### Computed band gaps for crystals of space group P-4m2

This table brings together 10 crystals of space group P-4m2 and their band gaps. The numbers come from HSE06@PBE calculations run in GPAW. The crystal structures had been relaxed beforehand with r2SCAN. The mean atomic mass is fixed by the formula, so it is not a calculated result like the rest.

\begin{tabular}{lrr}
\hline
crystal & band gap (eV) & mean atomic mass (u) \\
\hline
ZrHf3O8 & 6.44 & 62.9 \\
Ba2HI2F & 4.53 & 91.4 \\
LuTaO4 & 4.52 & 70.0 \\
GaBN2 & 4.44 & 27.1 \\
SiC3 & 2.37 & 16.0 \\
SiSnC2 & 1.88 & 42.7 \\
ZnCdSe2 & 1.64 & 83.9 \\
ZnCdTe2 & 1.58 & 108.2 \\
B2PN & 1.37 & 16.7 \\
Si3Sn & 0.70 & 50.7 \\
\hline
\end{tabular}

We looked for a connection between the band gap and the mean atomic mass in these data, but there is no clear one. Looking down the band gap column, the largest value belongs to ZrHf3O8 (6.44 eV) and the smallest to Si3Sn (0.70 eV). Taking the 3 crystals that contain silicon on their own, their band gap averages 1.65 eV. For the remaining crystals the mean is 3.50 eV. LuTaO4 and GaBN2 are almost twins in band gap (4.52 eV and 4.44 eV) but not in mean atomic mass, where they reach 70.0 u and 27.1 u.